Runs with GFN1-xTB in tblite 0.8.0 give the change in volume per atom and distance to the site's neighbours of 10 point defects in crystals that contain arsenic shown below.

| crystal | crystal structure | defect | change in volume (%) | mean distance to neighbours (Å) |
|---|---|---|---|---|
| AlAs | wurtzite | 5.56% Pb | 2.220 | 2.80 |
| In2AsP | Cm | Pb-doped, cell of 24 atoms | 1.817 | 2.68 |
| Al2AsP | Cm | Cd-doped, cell of 36 atoms | 1.812 | 2.68 |
| Ga5BAs6 | P3m1 | Mg-doped, cell of 48 atoms | 1.789 | 2.47 |
| BAs | zinc blende | 6.25% Te | 1.458 | 2.22 |
| InAs | zinc blende | Ru-doped, cell of 32 atoms | -1.940 | 2.34 |
| GaAlAs2 | R3m | Be-doped, cell of 28 atoms | -2.079 | 2.33 |
| GaAs | Cmc2_1 | C-doped, +1% biaxial strain in the (10-10) plane, cell of 32 atoms | -2.348 | 2.14 |
| Al2Ga2As3P | P-4m2 | N-doped, cell of 32 atoms | -3.286 | 2.06 |
| In4As3P | R3m | C-doped, cell of 32 atoms | -3.616 | 2.28 |

- Sorting by distance to the site's neighbours roughly sorts by change in volume per atom too: the larger the distance to the site's neighbours, the larger the change in volume per atom, on the whole.
- Exceptions exist, among them Be-doped GaAlAs2 and BAs with 6.25% Te. The distance to the site's neighbours of Be-doped GaAlAs2 is larger (2.33 Å versus 2.22 Å), while its change in volume per atom is smaller (-2.079 % versus 1.458 %).
- C-doped In4As3P and C-doped GaAs likewise go against the tendency. The distance to the site's neighbours of C-doped In4As3P is larger (2.28 Å against 2.14 Å), while its change in volume per atom is smaller (-3.616 % against -2.348 % for C-doped GaAs).
- The distance to the site's neighbours is largest for AlAs with 5.56% Pb, at 2.80 Å, and smallest for N-doped Al2Ga2As3P, at 2.06 Å.